This table covers 11 crystals of four elements. The columns give mean nearest-neighbour distance and transverse speed of sound, calculated with PET-MAD-S 1.6+D3(BJ) using UPET 0.3.1. Calculations of this kind do not show whether all of these crystals can be made. Some exist only on paper.

| crystal | structure | mean nearest-neighbour distance (Å) | transverse speed of sound (km/s) |
|---|---|---|---|
| MgScS2I | I-4m2 | 2.5522 | 2.304 |
| Al2BAsP2 | P3m1 | 2.2155 | 4.324 |
| AlAuSeS | Cc | 2.3201 | 1.731 |
| Zn2Hg2SeS3 | R3m | 2.4257 | 1.749 |
| CdCu2SiSe4 | I-42m | 2.3654 | 2.068 |
| MgHgTeSe | R3m | 2.6836 | 1.562 |
| AlCd2AgTe4 | I-42m | 2.6889 | 1.560 |
| AlGaIn2Sb4 | Pmm2 | 2.7014 | 2.069 |
| Hg6Te4SeS | C222 | 2.7129 | 1.221 |
| Cd4Hg2TeS5 | P3m1 | 2.5541 | 1.507 |
| Al3GaPN3 | P6_3mc | 1.9644 | 4.922 |

The largest mean nearest-neighbour distance belongs to Hg6Te4SeS. The smallest belongs to Al3GaPN3. Crystals with a larger mean nearest-neighbour distance mostly have a lower transverse speed of sound. MgScS2I and AlAuSeS go against the tendency. The mean nearest-neighbour distance is larger for MgScS2I, at 2.5522 Å against 2.3201 Å. Its transverse speed of sound is still higher, at 2.304 km/s against 1.731 km/s. AlGaIn2Sb4 and Cd4Hg2TeS5 form one more exception. AlGaIn2Sb4 has the larger mean nearest-neighbour distance of the two, 2.7014 Å against 2.5541 Å. Its transverse speed of sound is higher all the same, 2.069 km/s against 1.507 km/s.